**Table of density and volume per atom for crystals that contain silicon**

The table lists density and volume per atom for 11 crystals that contain silicon, calculated at the RPBE level with VASP. The mean atomic mass needs no calculation of the crystal and is derived from the formula alone.

| crystal | structure | mean atomic mass (u) | density (g/cm³) | volume per atom (Å³) |
|---|---|---|---|---|
| SrAlSi | P-6m2 | 47.6 | 3.067 | 25.75 |
| HfIn4SiO6 | P312 | 63.5 | 4.638 | 22.73 |
| YSi2 | P6/mmm | 48.4 | 4.093 | 19.62 |
| LaIrSi3 | I4mm | 83.1 | 7.437 | 18.55 |
| HfIn4SiO6 | C2 | 63.5 | 6.500 | 16.22 |
| TiSi2 | Fddd | 34.7 | 3.999 | 14.40 |
| WSi2 | P6_222 | 80.0 | 9.648 | 13.77 |
| NiSi2 | fluorite | 38.3 | 4.634 | 13.72 |
| MoSi2 | P6_222 | 50.7 | 6.151 | 13.69 |
| FeSi2 | P4/mmm | 37.3 | 4.886 | 12.69 |
| Ni3Si | Cu3Au type | 51.0 | 7.684 | 11.03 |

Where the density is higher, the mean atomic mass is mostly higher too. FeSi2 and YSi2 go against this tendency: FeSi2 has the higher density (4.886 g/cm³ against 4.093 g/cm³), yet its mean atomic mass is lower (37.3 u against 48.4 u). The lower density of YSi2 compared with FeSi2 comes from looser packing, not from lighter atoms. The volume per atom is 19.62 Å³ against 12.69 Å³, which outweighs the heavier atoms of YSi2. Among these crystals, the highest density belongs to WSi2 and the lowest density to SrAlSi. HfIn4SiO6 (P312) and NiSi2 nearly match in density, at 4.638 g/cm³ and 4.634 g/cm³, while their mean atomic masses of 63.5 u and 38.3 u are well apart.